Crystals that contain hafnium: density, volume per atom, formation energy and shear modulus

The table below lists the density, volume per atom, formation energy and shear modulus of 15 crystals that contain hafnium, all calculated with PET-OMat-S in UPET 0.3.1.

```json
[
  {"crystal": "Hf2W2CN3", "structure": "P-6m2", "density (g/cm³)": 14.40, "volume per atom (Å³)": 11.23, "formation energy (eV/atom)": -0.724, "shear modulus (GPa)": 149.6},
  {"crystal": "Hf4CN2", "structure": "I-4m2", "density (g/cm³)": 13.18, "volume per atom (Å³)": 13.57, "formation energy (eV/atom)": -1.372, "shear modulus (GPa)": 132.1},
  {"crystal": "ZrHf4N5", "structure": "Immm", "density (g/cm³)": 12.37, "volume per atom (Å³)": 11.75, "formation energy (eV/atom)": -1.810, "shear modulus (GPa)": 134.3},
  {"crystal": "HfRuN2", "structure": "P4/mmm", "density (g/cm³)": 11.80, "volume per atom (Å³)": 10.82, "formation energy (eV/atom)": -0.667, "shear modulus (GPa)": 122.6},
  {"crystal": "Hf2VN3", "structure": "P2_1/m", "density (g/cm³)": 11.44, "volume per atom (Å³)": 10.88, "formation energy (eV/atom)": -1.531, "shear modulus (GPa)": 133.2},
  {"crystal": "Hf4BS2N", "structure": "P-3m1", "density (g/cm³)": 10.97, "volume per atom (Å³)": 15.19, "formation energy (eV/atom)": -1.380, "shear modulus (GPa)": 105.2},
  {"crystal": "HfZnCd", "structure": "Pma2", "density (g/cm³)": 10.41, "volume per atom (Å³)": 18.94, "formation energy (eV/atom)": -0.022, "shear modulus (GPa)": 48.0},
  {"crystal": "HfNb2CN2", "structure": "Imm2", "density (g/cm³)": 9.74, "volume per atom (Å³)": 11.49, "formation energy (eV/atom)": -1.108, "shear modulus (GPa)": 135.4},
  {"crystal": "Zr3Hf2MoN6", "structure": "Cm", "density (g/cm³)": 9.68, "volume per atom (Å³)": 11.59, "formation energy (eV/atom)": -1.519, "shear modulus (GPa)": 138.3},
  {"crystal": "Hf2MnAl2Mo", "structure": "Amm2", "density (g/cm³)": 9.32, "volume per atom (Å³)": 16.68, "formation energy (eV/atom)": -0.339, "shear modulus (GPa)": 66.1},
  {"crystal": "HfAlCu2", "structure": "P4mm", "density (g/cm³)": 9.16, "volume per atom (Å³)": 15.07, "formation energy (eV/atom)": -0.204, "shear modulus (GPa)": 46.2},
  {"crystal": "HfTiSi", "structure": "P-62m", "density (g/cm³)": 8.15, "volume per atom (Å³)": 17.28, "formation energy (eV/atom)": -0.724, "shear modulus (GPa)": 74.5},
  {"crystal": "Zr2HfMoSi4", "structure": "Pm", "density (g/cm³)": 7.10, "volume per atom (Å³)": 16.63, "formation energy (eV/atom)": -0.705, "shear modulus (GPa)": 91.4},
  {"crystal": "HfGe5N8", "structure": "Pm", "density (g/cm³)": 5.76, "volume per atom (Å³)": 13.46, "formation energy (eV/atom)": -0.294, "shear modulus (GPa)": 41.1},
  {"crystal": "HfNi2MoSi8", "structure": "P2/m", "density (g/cm³)": 5.65, "volume per atom (Å³)": 15.10, "formation energy (eV/atom)": -0.251, "shear modulus (GPa)": 65.8}
]
```

On the whole, the formation energy decreases as the shear modulus increases. A case that runs against it is Hf2W2CN3, whose shear modulus of 149.6 GPa exceeds the 133.2 GPa of Hf2VN3, while its formation energy of -0.724 eV/atom is higher than the value for Hf2VN3, -1.531 eV/atom. The 9 crystals that contain nitrogen have a mean shear modulus of 121.3 GPa. The others have a mean of 65.3 GPa.